**Crystals of space group R-3m: Debye temperature, elastic constant C11 and shear modulus**

This table holds calculated Debye temperature, elastic constant C11 and shear modulus for 12 crystals of space group R-3m. The method is MACE-MPA-0, and the program is MACE.

| crystal | elastic Debye temperature (K) | C11 (GPa) | shear modulus (GPa) |
|---|---|---|---|
| Hg2SeS | 165.72 | 83.9 | 18 |
| LaTlSe2 | 176.43 | 64.0 | 18 |
| BaMgC2O6 | 422.31 | 173.9 | 32 |
| KCrS2 | 411.05 | 124.1 | 36 |
| Ni3IrSi8 | 374.29 | 207.2 | 42 |
| ZrSnH4 | 423.48 | 192.0 | 45 |
| LiTiO2 | 599.67 | 215.8 | 56 |
| AlCo2Rh | 460.90 | 297.3 | 85 |
| Hf5CO4 | 371.99 | 390.7 | 87 |
| YSc2Al2N5 | 769.92 | 380.7 | 123 |
| GaAlN2 | 755.90 | 456.1 | 130 |
| Zr3Hf2C5 | 654.00 | 531.2 | 193 |

By and large, the crystals with the higher shear modulus are also those with the higher Debye temperature. Compare Hf5CO4 with BaMgC2O6. With 87 GPa, Hf5CO4 has the higher shear modulus (against 32 GPa), yet its Debye temperature of 371.99 K is lower than the 422.31 K of BaMgC2O6. The tendency also fails for Zr3Hf2C5 and YSc2Al2N5. Although the shear modulus of Zr3Hf2C5 is higher (193 GPa against 123 GPa), its Debye temperature is lower (654.00 K against 769.92 K).